### Table of films with (11-20) faces that contain gold with mean nearest-neighbour distance and surface energy

The table below lists the mean nearest-neighbour distance and surface energy of 9 films with (11-20) faces that contain gold, all calculated with EAM in LAMMPS.

<table>
<tr><th>crystal</th><th>crystal structure</th><th>film</th><th>mean nearest-neighbour distance (Å)</th><th>surface energy (J/m²)</th></tr>
<tr><td>Ag3Au(11-20)</td><td>R-3m</td><td>7.2 Å</td><td>2.7822</td><td>1.10</td></tr>
<tr><td>Ag6Au(11-20)</td><td>R-3</td><td>7.6 Å</td><td>2.7875</td><td>1.11</td></tr>
<tr><td>AgAu2(11-20)</td><td>P-3m1</td><td>4.3 Å</td><td>2.6907</td><td>1.14</td></tr>
<tr><td>AgAu(11-20)</td><td>WC type</td><td>4.4 Å</td><td>2.7042</td><td>1.16</td></tr>
<tr><td>AgAu2Pd(11-20)</td><td>P-6m2</td><td>7.2 Å</td><td>2.7195</td><td>1.27</td></tr>
<tr><td>AuPd(11-20)</td><td>R-3m</td><td>4.3 Å</td><td>2.6410</td><td>1.47</td></tr>
<tr><td>AuPt(11-20)</td><td>WC type</td><td>8.3 Å</td><td>2.6660</td><td>1.57</td></tr>
<tr><td>Cu3Au(11-20)</td><td>R-3m</td><td>4.0 Å</td><td>2.4952</td><td>1.62</td></tr>
<tr><td>Cu2Au(11-20)</td><td>CdI2 type</td><td>4.1 Å</td><td>2.5013</td><td>1.68</td></tr>
</table>

If you sort by surface energy, Cu2Au(11-20) comes out on top with 1.68 J/m² and Ag3Au(11-20) at the bottom with 1.10 J/m². Looking down the columns, crystals with a higher surface energy usually show a smaller mean nearest-neighbour distance. Compare AgAu2Pd(11-20) with AgAu2(11-20). Although AgAu2Pd(11-20) has the higher surface energy, 1.27 J/m² against 1.14 J/m², its mean nearest-neighbour distance of 2.7195 Å is larger than that of AgAu2(11-20), 2.6907 Å. Among the 5 crystals that contain silver, the mean surface energy is 1.16 J/m². The remaining crystals give 1.58 J/m².